This table contains 12 crystals of two elements with their maximum atomic spin moment, density of states near the Fermi level, Fermi velocity and degree of spin polarisation near the Fermi level, calculated with WC in GPAW. Structure relaxation was carried out with PBEsol prior to the calculations reported here.

```
crystal,max. spin moment of an atom (μB),DOS within 0.2 eV of the Fermi level (states/eV per atom),mean Fermi velocity (×10⁵ m/s),degree of spin polarisation (%)
Co3Ir (Pmm2),1.67,1.20,2.608,1
CoRh (C2/m),1.45,1.64,2.740,2
Fe3Rh (Fm-3m),2.75,0.72,2.707,4
Ti3Co (P4/mmm),0.38,1.19,2.311,5
Fe3Co (P4/mmm),2.53,0.71,2.836,15
Fe3Si (Fm-3m),2.42,0.90,1.912,22
Fe3Sn (Fm-3m),2.54,0.85,3.306,32
CrSe (NiAs type),2.90,0.73,3.358,44
Ni3Pt (Cu3Au type),0.71,1.61,2.576,61
Co3Ni (P-6m2),1.66,0.96,3.034,67
CoNi (R-3m),1.63,1.07,3.466,70
CoAg3 (Pmm2),1.69,0.98,2.623,71
```

Of all entries, CrSe has the largest maximum atomic spin moment, at 2.90 μB, and Ti3Co the smallest, at 0.38 μB. A higher density of states near the Fermi level mostly goes with a smaller maximum atomic spin moment.

One exception: density of states near the Fermi level is 1.20 states/eV per atom for Co3Ir and 1.07 states/eV per atom for CoNi, while maximum atomic spin moment is 1.67 μB for Co3Ir and 1.63 μB for CoNi, so the maximum atomic spin moment of Co3Ir is larger despite its higher density of states near the Fermi level. For the 4 entries that contain iron, the mean maximum atomic spin moment is 2.56 μB. It is 1.51 μB for all other entries. For Co3Ir and Ti3Co, density of states near the Fermi level is nearly the same, 1.20 states/eV per atom and 1.19 states/eV per atom. Maximum atomic spin moment, at 1.67 μB and 0.38 μB, is clearly different.